### Crystals of space group C2: calculated band gaps

For 9 crystals of space group C2, the band gaps were calculated with LAK in VASP 6.6.1 and are given in the table. The geometries used here come from an earlier relaxation with PBEsol. The mean atomic mass is given by the composition and needs no calculation.

\begin{tabular}{lrr}
\hline
crystal & band gap (eV) & mean atomic mass (u) \\
\hline
Si3PbO8 & 2.54 & 34.95 \\
TiSi2O6 & 4.94 & 22.23 \\
Co4Rh3Ru5 & 0.00 & 87.48 \\
Si5Ge6Sn & 1.03 & 57.91 \\
SiGeO4 & 4.80 & 27.45 \\
TiSiO4 & 4.53 & 23.32 \\
Ti4GeSnO12 & 4.24 & 31.93 \\
Ga2Ag2SeS3 & 1.76 & 66.29 \\
Li6HS2I & 3.81 & 23.37 \\
\hline
\end{tabular}

The band gap ranges from 0.00 eV for Co4Rh3Ru5 to 4.94 eV for TiSi2O6. A higher mean atomic mass mostly goes with a smaller band gap in this table.

SiGeO4 has a higher mean atomic mass than TiSiO4, 27.45 u against 23.32 u. Its band gap is nevertheless larger, 4.80 eV against 4.53 eV. The 5 crystals that contain oxygen have a mean band gap of 4.21 eV. The others have a mean band gap of 1.65 eV.

The calculations say nothing about whether each crystal can actually be made. Several of them are hypothetical.